## A table of product of resistivity and mean free path, mean nearest-neighbour distance, longitudinal speed of sound and Drude plasma energy for crystals that contain tantalum

What follows is a table of 7 crystals that contain tantalum with their product of resistivity and mean free path, mean nearest-neighbour distance, longitudinal speed of sound and Drude plasma energy, each value calculated with PBE in GPAW.

```
crystal,resistivity × mean free path (×10⁻¹⁶ Ω m²),mean nearest-neighbour distance (Å),longitudinal speed of sound (km/s),Drude plasma energy (eV)
TaNbP2 (P-6m2),48.47,2.543,6.375,2.076
TiTaRu2 (Heusler),9.63,2.710,5.327,4.905
TaMo2 (I4/mmm),9.16,2.756,5.556,6.845
TaWMo2 (Heusler),7.73,2.769,5.376,7.278
TaC (rock salt),7.07,2.238,6.586,8.154
TaNb (CsCl type),4.08,2.868,4.477,8.870
TaB2 (P6/mmm),5.82,2.007,6.876,9.012
```

The highest longitudinal speed of sound belongs to TaB2 and the lowest longitudinal speed of sound belongs to TaNb, with values of 6.876 km/s and 4.477 km/s. The longitudinal speed of sound and the mean nearest-neighbour distance broadly run against each other here, so that a higher longitudinal speed of sound usually comes with a smaller mean nearest-neighbour distance. An example that does not follow the pattern is TaMo2, whose longitudinal speed of sound of 5.556 km/s exceeds the 5.327 km/s of TiTaRu2, while the mean nearest-neighbour distance of TaMo2 (2.756 Å) is larger than that of TiTaRu2 (2.710 Å).